Listed below are 11 crystals that contain selenium together with their mean nearest-neighbour distance and density. All values were calculated with SevenNet-0 using SevenNet.

| crystal | structure | mean nearest-neighbour distance (Å) | density (g/cm³) |
|---|---|---|---|
| HgSe | zinc blende | 2.72 | 7.5 |
| ZrSeO | P2_13 | 2.32 | 6.0 |
| Sn4TeSe2S | Pmmm | 2.99 | 5.8 |
| Cd4TeSeS2 | Cm | 2.63 | 5.1 |
| TaV2MoSe6 | R3 | 2.55 | 7.0 |
| NiCuSe2S2 | P2/m | 2.28 | 5.4 |
| SnSeS | Pc | 2.48 | 4.0 |
| Cd3Se2S | Cm | 2.62 | 5.1 |
| MgCdSe2 | R3m | 2.62 | 4.3 |
| Ni3SeO6 | R3 | 1.91 | 5.8 |
| CdSnSe2 | R3m | 2.74 | 4.8 |

The highest density in the table is found for HgSe (7.5 g/cm³), the lowest for SnSeS (4.0 g/cm³). Between mean nearest-neighbour distance and density, no clear connection can be made out for these crystals.

The mean nearest-neighbour distance of HgSe, 2.72 Å, is close to that of CdSnSe2, 2.74 Å. The density, however, is 7.5 g/cm³ for HgSe and 4.8 g/cm³ for CdSnSe2. Averaged over the 4 crystals that contain cadmium, the density is 4.8 g/cm³. For the remaining crystals, the average is 5.9 g/cm³.

It should be kept in mind that some of these crystals exist only on paper. Calculations of this kind do not establish whether they can be made.